# Crystals of space group P-43m that contain sulfur: linear thermal expansion coefficient at 300 K, Grüneisen parameter and lattice parameter a

For 8 crystals of space group P-43m that contain sulfur, I computed the linear thermal expansion coefficient at 300 K, Grüneisen parameter and lattice parameter a with UPET at the PET-OMAD-S level, and the results are collected in the following table.

| crystal | linear thermal expansion at 300 K (×10⁻⁶/K) | Grüneisen parameter at 300 K | a (Å) |
|---|---|---|---|
| Cd4TeS3 | 5 | 0.5 | 5.993 |
| Mg3ZnS4 | 5 | 0.5 | 5.578 |
| Zn3CdS4 | 6 | 0.7 | 5.475 |
| Zn3BeS4 | 6 | 0.8 | 5.227 |
| Zn4SeS3 | 7 | 0.8 | 5.426 |
| Be4TeS3 | 7 | 0.8 | 5.043 |
| Zn4Te3S | 9 | 0.9 | 5.897 |
| K5Na3S4 | 30 | 1.5 | 7.067 |

A larger linear thermal expansion coefficient at 300 K usually goes together with a larger Grüneisen parameter in this table.